Below are 13 crystals of three elements. Their band gap, effective electron mass and effective hole mass come from PBE+D3(BJ) calculations carried out in GPAW. The geometries come from an earlier relaxation with PBEsol. Only the mean atomic mass is taken from the formula. The other values are calculated.

| crystal | structure | band gap (eV) | electron mass (mₑ) | hole mass (mₑ) | mean atomic mass (u) |
|---|---|---|---|---|---|
| LiBO2 | P2_1/c | 5.71 | 0.632 | 2.177 | 12.4 |
| LiAlS2 | Pmmm | 0.67 | 0.522 | 0.622 | 24.5 |
| Cd2SeS | P-4m2 | 0.80 | 0.088 | 0.219 | 84.0 |
| Mg2PCl | P-6m2 | 1.24 | 0.297 | 0.650 | 28.8 |
| Ga2InP3 | I-4m2 | 1.29 | 0.105 | 0.193 | 57.9 |
| ZnCO3 | R-3c | 3.73 | 0.690 | 1.688 | 25.1 |
| NaCu3O2 | R-3m | 1.32 | 2.893 | 0.782 | 40.9 |
| AlGaO3 | Cm | 3.29 | 0.317 | 3.779 | 28.9 |
| GaIn3P4 | Pmm2 | 0.82 | 0.069 | 0.153 | 67.3 |
| GeSnSe4 | I-4 | 1.23 | 0.203 | 0.368 | 84.5 |
| AlGaSe3 | Cm | 0.77 | 0.172 | 0.759 | 66.7 |
| Al4Sb3As | I-42m | 1.08 | 0.179 | 0.189 | 68.5 |
| Al3In2As5 | C2 | 1.03 | 0.071 | 0.164 | 68.5 |

NaCu3O2 has the largest effective electron mass in the table, 2.893 mₑ, and GaIn3P4 the smallest, 0.069 mₑ. Crystals with a larger effective electron mass mostly have a larger effective hole mass as well. For NaCu3O2 and AlGaO3, the effective electron mass is 2.893 mₑ and 0.317 mₑ, and the effective hole mass is 0.782 mₑ and 3.779 mₑ. Here the crystal with the larger effective electron mass has the smaller effective hole mass, against the tendency. A mean effective electron mass of 1.133 mₑ holds for the 4 crystals that contain oxygen, against 0.190 mₑ for the rest.